The table lists the elastic constant C44 and mean nearest-neighbour distance of 8 crystals with the antifluorite structure, calculated with optB86b-vdW in VASP.

| crystal | C44 (GPa) | mean nearest-neighbour distance (Å) |
|---|---|---|
| Ga2Au | 21.14 | 2.661 |
| Ga2Pt | 25.36 | 2.582 |
| Al2Ru | 40.11 | 2.531 |
| Rh2Sb | 48.16 | 2.600 |
| Al2Ni | 51.85 | 2.450 |
| Rh2As | 53.10 | 2.472 |
| Al2Cu | 63.02 | 2.494 |
| Co2P | 93.05 | 2.222 |

In this set, the mean nearest-neighbour distance is largest for Ga2Au (2.661 Å) and smallest for Co2P (2.222 Å). Broadly, a higher elastic constant C44 goes with a smaller mean nearest-neighbour distance in this set. Al2Cu runs against this trend: its elastic constant C44 is higher than that of Al2Ni (63.02 GPa against 51.85 GPa), yet its mean nearest-neighbour distance, at 2.494 Å, is larger than the 2.450 Å of Al2Ni.